**Calculated formation energy, volume per atom and density for crystals of space group R3m**

The table lists formation energy, volume per atom and density for 12 crystals of space group R3m, calculated with PW91 in SIESTA 5.4.2.

| crystal | formation energy (eV/atom) | volume per atom (Å³) | density (g/cm³) |
|---|---|---|---|
| Be4CdS5 | −0.943 | 16.4 | 3.12 |
| SiC | −0.258 | 10.7 | 3.12 |
| CdZnS2 | −0.748 | 23.3 | 4.32 |
| Ga8SbAs2P5 | −0.342 | 23.0 | 4.43 |
| Si2Sn2C | 0.650 | 22.4 | 4.52 |
| Al4Ga3As2N5 | −0.902 | 14.0 | 4.53 |
| Zn3Cd2TeS4 | −0.632 | 24.4 | 4.60 |
| In2B3Sb4P | 0.237 | 22.8 | 5.68 |
| BaHfPCl | −1.313 | 25.5 | 6.23 |
| ScZnTlO4 | −2.041 | 13.6 | 6.58 |
| ZnPtAs2 | 0.063 | 23.0 | 7.40 |
| CdPtAs2 | 0.121 | 25.4 | 7.46 |

Knowing the density of a crystal here says little about its formation energy.

Measured volumes are usually slightly smaller than those from PW91, so measured densities are slightly higher.